**Computed gap between filled and empty levels and maximum atomic spin moment for point defects in crystals that contain oxygen**

Values for gap between filled and empty levels and maximum atomic spin moment of 10 point defects in crystals that contain oxygen come from PBE calculations run in GPAW 26.7.0. The structures were relaxed with PBEsol beforehand.

```
crystal    crystal structure                             defect  gap between filled and empty levels (eV)  max. spin moment of an atom (μB)
Ga3InO6                   Cm                            5.56% N                                      0.98                              0.30
Ga2TeSO                 Imm2         As-doped, cell of 30 atoms                                      0.41                              0.29
ZnGa2O4               spinel         Mn-doped, cell of 28 atoms                                      0.56                              4.28
Sc3InO6                   R3         Pb-doped, cell of 40 atoms                                      0.15                              0.21
Al3GaO6                   R3         Cd-doped, cell of 40 atoms                                      0.00                              0.10
AlGaO3                   R-3  Al interstitial, cell of 41 atoms                                      0.14                              0.19
SiO2                      C2         Ag-doped, cell of 24 atoms                                      0.10                              0.14
ScBO3                   R-3c                             25% Sn                                      0.00                              0.27
AlGa2InO6                 R3         Cd-doped, cell of 40 atoms                                      0.00                              0.07
Ba2HfTiO6              Fm-3m       Ba vacancy, cell of 39 atoms                                      0.00                              0.00
```

Mean gap between filled and empty levels: 0.35 eV for the 6 crystals that contain gallium, 0.06 eV for the others. The gap between filled and empty levels and the maximum atomic spin moment tend to move together: larger gap between filled and empty levels, larger maximum atomic spin moment. One exception is Ag-doped SiO2. Its gap between filled and empty levels is larger than that of ScBO3 with 25% Sn (0.10 eV vs 0.00 eV), but its maximum atomic spin moment is smaller (0.14 μB vs 0.27 μB).